Each of the 9 crystals of the CsCl type in this table comes with its net spin moment per atom, lattice parameter a and maximum zone-centre phonon frequency without LO shift, as calculated with PBEsol in the unnamed plane-wave code.

```
crystal,net moment per atom (μB),a (Å),"max. phonon at Γ, no LO shift (cm⁻¹)"
TiCo,0.40,2.942,235
CoRu,0.78,2.886,219
MnAl,0.93,2.914,347
MnRu,1.52,2.950,230
MgMn,1.69,3.196,282
MnNi,2.15,2.869,259
MnPt,2.20,3.076,207
ThGd,3.57,3.929,98
GdCd,3.79,3.712,112
```

GdCd has the largest net spin moment per atom in the table, at 3.79 μB, and TiCo the smallest, at 0.40 μB. Crystals with a larger lattice parameter a tend to have a larger net spin moment per atom as well, though not in every case. The trend does not hold for TiCo and MnNi. With 2.942 Å against 2.869 Å, TiCo is the one whose lattice parameter a is larger, but its net spin moment per atom is smaller (0.40 μB against 2.15 μB). Take CoRu and MnNi. Their lattice parameters a are almost equal, at 2.886 Å and 2.869 Å, while their net spin moments per atom, at 0.78 μB and 2.15 μB, are clearly different.